Minimum direct gap, ionisation energy and electron affinity of films that contain arsenic

We calculated the minimum direct gap, ionisation energy and electron affinity of 10 films that contain arsenic with PBEsol+D3(BJ) in SIESTA. The results are collected in the table below. The crystal structures were relaxed beforehand with a different method, PBE.

| crystal | crystal structure | film | minimum direct gap (eV) | ionisation energy (eV) | electron affinity (eV) |
|---|---|---|---|---|---|
| Al3Ga2Sb4As(11-20) | R3m | 4.3 Å | 1.500 | 5.00 | 3.577 |
| MgSnAs2(110) | I-42d | 8.7 Å | 1.008 | 5.15 | 4.293 |
| GaInAsP(11-20) | R3m | 6.2 Å | 0.808 | 5.09 | 4.549 |
| B2SbAs(11-20) | P3m1 | 3.6 Å | 1.099 | 5.20 | 4.208 |
| AlAs(110) | zinc blende | 8.1 Å | 1.650 | 5.32 | 4.180 |
| Al3GaAs3P(010) | Cm | 6.0 Å | 0.334 | 5.31 | 4.993 |
| GaIn2SbAs2(010) | Imm2 | 13.1 Å | 0.491 | 4.52 | 4.028 |
| Ga3Sb2As(010) | Imm2 | 6.4 Å | 0.648 | 4.76 | 4.557 |
| In5As2P3(11-20) | R3m | 8.6 Å | 1.139 | 5.03 | 3.894 |
| AlInAs2(11-20) | R3m | 8.4 Å | 1.341 | 5.12 | 3.869 |

The largest minimum direct gap in the table belongs to AlAs(110) (1.650 eV), and the smallest to Al3GaAs3P(010) (0.334 eV). In general, the minimum direct gap is smaller where the electron affinity is larger, although there are exceptions. Compare MgSnAs2(110) and GaIn2SbAs2(010). MgSnAs2(110) has the larger electron affinity, 4.293 eV against 4.028 eV. Its minimum direct gap, however, is larger: 1.008 eV against 0.491 eV. Compare B2SbAs(11-20) and AlAs(110). Their electron affinities are close, 4.208 eV against 4.180 eV. Their minimum direct gaps are not: 1.099 eV against 1.650 eV.